# Table of mean nearest-neighbour distance, surface energy, maximum atomic spin moment and work function for films with (0001) faces

This table contains calculated mean nearest-neighbour distance, surface energy, maximum atomic spin moment and work function for 9 films with (0001) faces. Method: PBE. Program: VASP.

```
crystal         crystal structure    film  mean nearest-neighbour distance (Å)  surface energy (J/m²)  max. spin moment of an atom (μB)  work function (eV)
TiCoO3(0001)                  R-3   9.3 Å                               1.8993                  0.723                             2.573               4.744
Fe3Ni2(0001)                 R-3m   4.1 Å                               2.3414                  2.164                             2.763               4.653
Co(0001)                 P6_3/mmc   6.1 Å                               2.4439                  2.137                             1.692               4.941
Ni(0001)                      hcp  16.3 Å                               2.4760                  1.829                             0.669               5.082
FeCo2(0001)             CdI2 type   6.2 Å                               2.4763                  2.131                             2.494               4.848
Fe2Ni9Pt(0001)              P-3m1  12.4 Å                               2.4994                  2.087                             3.066               5.034
CoCu2(0001)                 P-3m1  19.0 Å                               2.5201                  1.415                             1.615               4.870
MnZn3(0001)              P6_3/mmc   8.7 Å                               2.6722                  0.981                             3.686               4.292
EuCd2As2(0001)              P-3m1  14.5 Å                               2.7941                  0.409                             6.603               3.321
```

Where the work function is larger, the maximum atomic spin moment is mostly smaller. Against the trend, Fe2Ni9Pt(0001), although its work function (5.034 eV) is larger than that of FeCo2(0001) (4.848 eV), has a maximum atomic spin moment of 3.066 μB, which is larger than the 2.494 μB of FeCo2(0001).